The table below lists the calculated mean nearest-neighbour distance and energy above the bulk of 19 sheets that contain sulfur, obtained with PBE+D3(BJ) in VASP.

| crystal | form | mean nearest-neighbour distance (Å) | energy above the bulk (J/m²) |
|---|---|---|---|
| Pt3Te3Se2S | single layer | 2.59 | 0.86 |
| LiTa2S4 | 2 layers | 2.47 | 0.64 |
| NbWMoS6 | 2 layers | 2.41 | 0.63 |
| W4Se3S5 | 2 layers | 2.44 | 0.61 |
| ReW3Se2S6 | single layer | 2.42 | 0.61 |
| HfW2MoSe4S4 | 2 layers | 2.47 | 0.58 |
| WMoTeS3 | single layer | 2.45 | 0.58 |
| W2MoSeS5 | single layer | 2.42 | 0.55 |
| PtSnSe3S | 4 layers | 2.51 | 0.52 |
| HfTiSe3S | 2 layers | 2.53 | 0.49 |
| ScAuSeS | 3 layers | 2.47 | 0.46 |
| HfTeS | 2 layers | 2.65 | 0.44 |
| ZrHfTe2S2 | single layer | 2.65 | 0.44 |
| WS3 | 3 layers | 2.20 | 0.43 |
| Hf2Sn2Se3S5 | 2 layers | 2.58 | 0.39 |
| Mg2SiSe6S | 2 layers | 2.33 | 0.36 |
| Sn4Se3S5 | single layer | 2.62 | 0.33 |
| Ga4Te2SeS | single layer | 2.47 | 0.30 |
| Ga2InSe2S | 2 layers | 2.44 | 0.30 |

No obvious connection between the energy above the bulk and the mean nearest-neighbour distance emerges from these values.